The table lists the net spin moments per atom of 10 crystals of two elements, calculated with LAK in VASP. The geometries come from an earlier relaxation with r2SCAN. Unlike the other columns, the mean atomic mass is taken from the formula, not from the calculations.

| crystal | mean atomic mass (u) | net moment per atom (μB) |
|---|---|---|
| VO2 (P4_2/mnm) | 28 | 0.3 |
| Fe3C (Pnma) | 45 | 1.9 |
| Fe9Ni (P-6m2) | 56 | 2.5 |
| NiCu9 (P-6m2) | 63 | 0.0 |
| Fe2Sb (P4/nmm) | 78 | 1.8 |
| Co2Sn (P6_3/mmc) | 79 | 1.0 |
| NiPd3 (C2/c) | 94 | 0.5 |
| Cr5Te8 (C2/m) | 99 | 1.1 |
| NiAg9 (P-6m2) | 103 | 0.1 |
| Ag4Mo (I4/m) | 105 | 0.6 |

Knowing the mean atomic mass of a crystal here says little about its net spin moment per atom. No crystal here exceeds Fe9Ni in net spin moment per atom, and none falls below NiCu9.